## Calculated density and mean nearest-neighbour distance for crystals that contain magnesium

The density and mean nearest-neighbour distance in the following table were computed in MACE 0.3.16 with MACE-MPA-0, for 9 crystals that contain magnesium.

| crystal | density (g/cm³) | mean nearest-neighbour distance (Å) |
|---|---|---|
| SrMg3 (P6_3/mmc) | 2.23 | 3.29 |
| Mg3ZnTe4 (Cm) | 4.03 | 2.76 |
| MgZn2 (C2/m) | 5.10 | 2.76 |
| MgCd2AsP (P3m1) | 5.32 | 2.73 |
| Mg2ZnHgTe3Se (Aem2) | 5.00 | 2.67 |
| MgCdHgSe3 (P3m1) | 5.39 | 2.65 |
| MgCu2 (I4_1/amd) | 5.75 | 2.63 |
| MgCo6P4 (P-6m2) | 6.71 | 2.27 |
| La2MgTiO6 (R-3) | 5.97 | 2.07 |

The lowest density belongs to SrMg3, at 2.23 g/cm³. The highest belongs to MgCo6P4, at 6.71 g/cm³. There is a general tendency for the mean nearest-neighbour distance to fall as the density rises, though not in every case. This does not hold for MgZn2 and Mg2ZnHgTe3Se. Although MgZn2 has a higher density, 5.10 g/cm³ against 5.00 g/cm³, its mean nearest-neighbour distance of 2.76 Å is larger than the 2.67 Å of Mg2ZnHgTe3Se.